This report covers 9 crystals of space group P-62m that contain germanium. Their formation energy, lattice parameter a and net spin moment per atom were obtained from PBE calculations carried out in VASP 6.6.1 and are given in the following table. Unlike the other columns, the mean atomic mass was not calculated but derived from the formula.

```
crystal      formation energy (eV/atom)  a (Å)  mean atomic mass (u)  net moment per atom (μB)
Co6Si2Ge                         -0.226   5.86                 53.60                      0.58
La2Co6Ge3                        -0.257   7.21                 77.21                      0.63
Sc3Mn3SiGe2                      -0.616   6.60                 52.56                      0.69
Mg12NiSi4Ge                      -0.102   7.26                 29.74                      0.00
CoMoGe                           -0.110   6.09                 75.84                      0.45
Nb3Co3Si2Ge                      -0.544   6.25                 64.92                      0.00
MnPtGe                           -0.287   6.61                107.55                      1.11
Ta3V3Mn4Ge6                      -0.214   7.32                 84.45                      0.57
Zr3Mn3SiGe2                      -0.632   6.70                 67.98                      0.81
```

The largest lattice parameter a in the table belongs to Ta3V3Mn4Ge6 (7.32 Å), the smallest to Co6Si2Ge (5.86 Å). For these crystals, lattice parameter a and mean atomic mass appear to vary independently of each other. Sc3Mn3SiGe2 and MnPtGe have nearly the same lattice parameter a (6.60 Å and 6.61 Å) but clearly different values of mean atomic mass (52.56 u and 107.55 u).